The table lists density and volume per atom for 12 crystals of space group P6/mmm, calculated with PBE in the unnamed code. Unlike the other columns, the mean atomic mass follows from the formula alone.

| crystal | mean atomic mass (u) | density (g/cm³) | volume per atom (Å³) |
|---|---|---|---|
| W5B | 155.0 | 16.75 | 15.36 |
| AgRh2 | 104.6 | 11.19 | 15.52 |
| NaTa3O2 | 99.6 | 11.14 | 14.85 |
| BiS | 120.5 | 7.26 | 27.57 |
| TlSe2 | 120.8 | 6.98 | 28.74 |
| HfBe2Si2 | 50.5 | 5.61 | 14.97 |
| SrHfSb2 | 127.4 | 4.98 | 42.46 |
| Zr4Si3 | 64.2 | 4.98 | 21.41 |
| NbGaSe3 | 79.9 | 4.65 | 28.56 |
| Nb2SiO3 | 43.6 | 3.97 | 18.27 |
| ZrC3 | 31.8 | 3.44 | 15.37 |
| Si5Se | 36.6 | 2.50 | 24.28 |

With 16.75 g/cm³, W5B tops the table in density. At the bottom is Si5Se, with 2.50 g/cm³. Broadly, a crystal with a higher density also has a higher mean atomic mass. An exception: NaTa3O2 has the higher density (11.14 g/cm³ against 4.98 g/cm³ for SrHfSb2) but a lower mean atomic mass (99.6 u against 127.4 u). SrHfSb2 is less dense than NaTa3O2 although its atoms are heavier, because they take up more room: a volume per atom of 42.46 Å³ against 14.85 Å³. Crystals that contain silicon (4 in all) average 4.27 g/cm³ in density, against 8.30 g/cm³ for the remaining ones.

PBE usually gives volumes slightly larger than measured, and so densities slightly too low.